### Calculated volume per atom and band gap of crystals that contain bromine

The volume per atom and band gap in this table belong to 10 crystals that contain bromine and result from calculations with r2SCAN in VASP 6.6.1.

\begin{tabular}{lrrr}
\hline
crystal & structure & volume per atom (Å³) & band gap (eV) \\
\hline
NaBrO3 & R3m & 15.71 & 3.877 \\
KAs4BrO6 & P6/mmm & 18.07 & 3.531 \\
Au4BrN & I-4m2 & 19.13 & 0.000 \\
Au4Br2N3Cl & C2 & 19.84 & 0.000 \\
Zn2PBr & P-6m2 & 21.93 & 0.000 \\
NaAuBr2 & R-3m & 25.18 & 1.308 \\
Ag2PbPBr & Cmmm & 25.33 & 0.000 \\
RbScPBr & R3m & 28.24 & 2.424 \\
Li2SnBr4Cl2 & I4/mmm & 29.32 & 2.019 \\
Cs2CdPbBr3Cl3 & Pmmm & 35.32 & 1.516 \\
\hline
\end{tabular}

Knowing the volume per atom of a crystal here tells you little about its band gap. If you average the band gap over the 3 crystals that contain gold, you get 0.436 eV. For the remaining crystals you get 1.910 eV. Not every crystal here is known to exist. Calculations of this kind do not show which ones can be made.